**Formation energies in crystals that contain carbon**

Here we look at 16 crystals that contain carbon. The table shows their formation energies. We calculated these values with SevenNet-0, using SevenNet. The column with the mean atomic mass needs no calculation. You can get it from the formula alone.

```
crystal             mean atomic mass (u)  formation energy (eV/atom)
Ga4C3 (R-3m)                        45.0                        0.43
Si2GeC (P3m1)                       35.2                        0.38
Si4Ge2SnC3 (R3m)                    41.2                        0.33
Si6PbC7 (R3m)                       32.8                        0.10
MoSi2C3 (P3m1)                      31.4                       -0.01
Si7SnC8 (R3m)                       25.7                       -0.07
Mn6SiSnC2 (P4/mmm)                  50.0                       -0.16
TaAl4C4 (P-3m1)                     37.4                       -0.24
TiSi4C5 (R3m)                       22.0                       -0.27
Al2CS (R3m)                         24.5                       -0.48
Ti3AlC (Pm-3m)                      36.5                       -0.63
TiNbAlC (P-3m1)                     44.9                       -0.68
Hf2CN (R3m)                         95.7                       -1.09
Zr2CO (Imma)                        52.6                       -1.71
HfTiCO (R3m)                        63.6                       -1.80
SiCO4 (P6_3)                        17.3                       -1.82
```

Which crystal has the highest formation energy? The answer is Ga4C3, with 0.43 eV/atom. The lowest formation energy is found for SiCO4, with -1.82 eV/atom. Does the formation energy depend on the mean atomic mass here? The table gives no clear sign of it. Take the 3 crystals that contain oxygen. Their formation energy averages -1.78 eV/atom. The other crystals average -0.18 eV/atom. Look at Ga4C3 and TiNbAlC. They nearly share the same mean atomic mass: 45.0 u against 44.9 u. But the formation energy of Ga4C3 is 0.43 eV/atom, while that of TiNbAlC is -0.68 eV/atom.